**Table of calculated maximum zone-centre phonon frequency without LO shift and shear modulus: crystals that contain zirconium**

Below are 16 crystals that contain zirconium, each with its maximum zone-centre phonon frequency without LO shift and shear modulus as calculated with PET-OMAD-S in UPET 0.3.1.

| crystal | structure | max. phonon at Γ, no LO shift (cm⁻¹) | shear modulus (GPa) |
|---|---|---|---|
| Na2ZrWS4 | P-6m2 | 365.3 | 36.0 |
| Zr3Hg | Pm-3n | 224.5 | 54.4 |
| Na2ZrMoO6 | R3 | 876.5 | 55.7 |
| Zr2Ta3Si2C3 | R3m | 640.3 | 62.1 |
| Mg4ZrSi2SnN8 | P1 | 857.3 | 70.3 |
| ZrSi2 | Cmcm | 436.5 | 93.7 |
| ZrO2 | fluorite | 561.3 | 112.9 |
| ZrN | NiAs type | 629.9 | 113.5 |
| Zr3MoN4 | P-6m2 | 621.4 | 124.9 |
| ZrTi2WN2 | Amm2 | 679.8 | 125.7 |
| Zr6CN5 | C2/m | 596.6 | 138.3 |
| Zr3Hf2N5 | R-3m | 553.2 | 142.1 |
| Zr2RuN3 | P-3m1 | 577.8 | 151.8 |
| ZrTa5C6 | P2/m | 690.4 | 157.8 |
| Zr2WMoN4 | Cm | 571.8 | 163.3 |
| Zr2HfWC4 | Cm | 685.0 | 163.8 |

The shear modulus ranges from 36.0 GPa for Na2ZrWS4 to 163.8 GPa for Zr2HfWC4. We find no clear link between the maximum zone-centre phonon frequency without LO shift and the shear modulus in this set. The maximum zone-centre phonon frequency without LO shift hardly separates Zr2Ta3Si2C3 (640.3 cm⁻¹) from ZrN (629.9 cm⁻¹), while the shear modulus does: 62.1 GPa against 113.5 GPa.